The table below lists the band gap, formation energy, maximum zone-centre phonon frequency without LO shift and minimum optical phonon frequency of 6 crystals that contain magnesium, all calculated with r2SCAN+rVV10 in the unnamed code.

| crystal | band gap (eV) | formation energy (eV/atom) | max. phonon at Γ, no LO shift (cm⁻¹) | min. optical phonon at Γ (cm⁻¹) |
|---|---|---|---|---|
| LiMg2P2 (I4/mmm) | 0.00 | -0.447 | 352.26 | -145.3 |
| Mg2ZrTiO6 (P4/mmm) | 1.81 | -2.750 | 916.89 | -314.5 |
| MgBe3O4 (I-42m) | 6.68 | -2.886 | 818.00 | 352.3 |
| MgTiO3 (R3c) | 3.89 | -3.277 | 800.50 | 252.6 |
| MgSiO3 (R3c) | 6.50 | -2.921 | 863.92 | 283.4 |
| MgSn3O4 (Cm) | 1.39 | -1.550 | 597.49 | 30.3 |

As a rule, though with exceptions, the formation energy is lower where the band gap is larger. Compare MgBe3O4 and MgTiO3: MgBe3O4 has a band gap of 6.68 eV and MgTiO3 one of 3.89 eV, so MgBe3O4 has the larger band gap. Its formation energy is higher, though: -2.886 eV/atom for MgBe3O4, -3.277 eV/atom for MgTiO3. The formation energy runs from -3.277 eV/atom for MgTiO3 up to -0.447 eV/atom for LiMg2P2. Reading the table: any negative frequency is really an imaginary frequency, and it tells us the structure isn't stable in this arrangement.